The table below lists 8 crystals of space group Fm-3m that contain sulfur with their formation energy, minimum optical phonon frequency and lattice parameter a. All of these values come from MACE-MPA-0 calculations run in MACE 0.3.16.

```
crystal,formation energy (eV/atom),min. optical phonon at Γ (cm⁻¹),a (Å)
La2TiNiS6,-1.3027,-151.07,9.326
La2TiCuS6,-1.2582,-155.26,9.424
La2TiPtS6,-1.1498,-165.46,9.511
La2FeSnS6,-0.9488,-166.39,9.560
Ba2AlOsS6,-0.9531,-133.36,9.580
Sr2MgReS6,-0.9707,-99.87,9.642
Ba2ZrTiS6,-1.6948,-88.39,9.868
Ba2TaBiS6,-1.1858,-108.30,10.332
```

Roughly speaking, the crystals that have the larger lattice parameter a are also the ones with the higher minimum optical phonon frequency, though there are exceptions. La2FeSnS6 and La2TiNiS6 go against the trend. La2FeSnS6 has the larger lattice parameter a of the two (9.560 Å versus 9.326 Å), but its minimum optical phonon frequency of −166.39 cm⁻¹ is lower than the −151.07 cm⁻¹ we get for La2TiNiS6. For the 4 crystals that contain lanthanum, the minimum optical phonon frequency averages −159.54 cm⁻¹, compared with −107.48 cm⁻¹ for the remaining ones. The minimum optical phonon frequency spans from −166.39 cm⁻¹ for La2FeSnS6 up to −88.39 cm⁻¹ for Ba2ZrTiS6. The negative numbers in the frequency column aren't really negative. They stand for imaginary frequencies, and an imaginary frequency tells you the structure is not stable as it is built here.